For 10 crystals of space group P4/mmm that contain gallium, the table gives the Poisson's ratio, elastic constant C12 and maximum zone-centre phonon frequency without LO shift as calculated in UPET at the PET-OMAD-S level.

| crystal | Poisson's ratio | C12 (GPa) | max. phonon at Γ, no LO shift (cm⁻¹) |
|---|---|---|---|
| Ga2CoRu | 0.301 | 153.6 | 236.6 |
| Ti2GaCu | 0.337 | 100.0 | 249.7 |
| Sc5GaP6 | 0.289 | 91.1 | 323.6 |
| GaAgTeSe | 0.351 | 84.2 | 164.8 |
| AlGaBi2 | 0.400 | 52.0 | 143.7 |
| GaInSe2 | 0.351 | 49.1 | 155.0 |
| Sc2GaCu | 0.288 | 27.2 | 260.2 |
| Cs2GaTlCl6 | 0.319 | 15.2 | 247.8 |
| Sc2ZnGa | 0.262 | 13.0 | 274.3 |
| Sc2AlGa | 0.280 | −1.2 | 337.2 |

AlGaBi2 has the highest Poisson's ratio in the table, 0.400, and Sc2ZnGa has the lowest Poisson's ratio, 0.262. Compared pair by pair, the crystal whose Poisson's ratio is higher usually has the lower maximum zone-centre phonon frequency without LO shift.

Ti2GaCu and Ga2CoRu run counter to this tendency. The Poisson's ratio of Ti2GaCu (0.337) exceeds that of Ga2CoRu (0.301), whereas the maximum zone-centre phonon frequency without LO shift of Ti2GaCu (249.7 cm⁻¹) is higher than that of Ga2CoRu (236.6 cm⁻¹). For the 4 entries that contain scandium, the mean Poisson's ratio comes to 0.280. The other entries average 0.343.